Here we collect the maximum atomic spin moment and maximum gap near the Fermi level of 13 point defects in crystals that contain oxygen. Every value was calculated with LDA, using Quantum ESPRESSO 7.5. All calculations start from crystal structures relaxed with PBEsol.

```
crystal    crystal structure                                                                  defect  max. spin moment of an atom (μB)  max. gap near the Fermi level (eV)
SiO2                  P3_221                                                                 16.7% N                              0.50                                 4.2
LaMg2TaO6                R-3                                              Ba-doped, cell of 40 atoms                              0.08                                 4.0
Zr3HfO8                 Amm2                              Zr vacancy (site 1 of 2), cell of 23 atoms                              0.00                                 3.6
ZrHf3O8                 Pmm2                                              Nb-doped, cell of 24 atoms                              0.44                                 3.5
Mg2ZrO4                 Imma                                            Zr vacancy, cell of 27 atoms                              0.63                                 3.2
ZrTiSi2O8                 Pm                                                                 6.25% N                              0.49                                 2.8
Li3CrO4               Pmn2_1                                                                 12.5% F                              1.35                                 2.5
ZrHfO4                  P2_1                                                                 12.5% N                              0.57                                 2.3
LiNbO3                   R3c                                            Nb vacancy, cell of 39 atoms                              0.81                                 2.2
Sr2CaTeO6             P2_1/c                                                                 8.33% N                              0.57                                 2.2
Al2GaInO6                 R3                                                                 16.7% N                              0.52                                 2.1
Na2GeO3               Cmc2_1                                              Sb-doped, cell of 36 atoms                              0.17                                 1.8
MgZnO2                 I-42d  Mg vacancy, +0.75% biaxial strain in the (001) plane, cell of 31 atoms                              0.35                                 1.8
```

For these crystals, the maximum atomic spin moment and the maximum gap near the Fermi level appear to vary independently of each other.